Electron affinity, surface energy, mean nearest-neighbour distance and band gap of films with (100) faces

Here we give the electron affinity, surface energy, mean nearest-neighbour distance and band gap of 6 films with (100) faces. The values come from PBE calculations in VASP 6.6.1.

```
crystal         crystal structure    film  electron affinity (eV)  surface energy (J/m²)  mean nearest-neighbour distance (Å)  band gap (eV)
SnSiO4(100)                  P2_1   4.6 Å                   5.292                   0.38                                1.698            2.7
LaNbSi2O8(100)              I-4m2   3.5 Å                   5.387                   0.70                                1.732            1.3
SiO2(100)                  rutile  12.7 Å                   3.997                   0.98                                1.755            4.6
ScTaO4(100)                  Cmmm   6.7 Å                   5.585                   1.28                                1.903            1.4
SrZrO3(100)                  Pnma   5.9 Å                   1.769                   0.97                                2.096            3.2
Al2GaAs3(100)               I-4m2   4.0 Å                   3.714                   0.53                                2.418            1.8
```

The band gap ranges from 1.3 eV for LaNbSi2O8(100) to 4.6 eV for SiO2(100). Crystals with a larger electron affinity mostly have a smaller band gap. There are exceptions. Compare SnSiO4(100) and Al2GaAs3(100): electron affinity 5.292 eV and 3.714 eV, band gap 2.7 eV and 1.8 eV. Here the crystal with the larger electron affinity has the larger band gap, against the trend.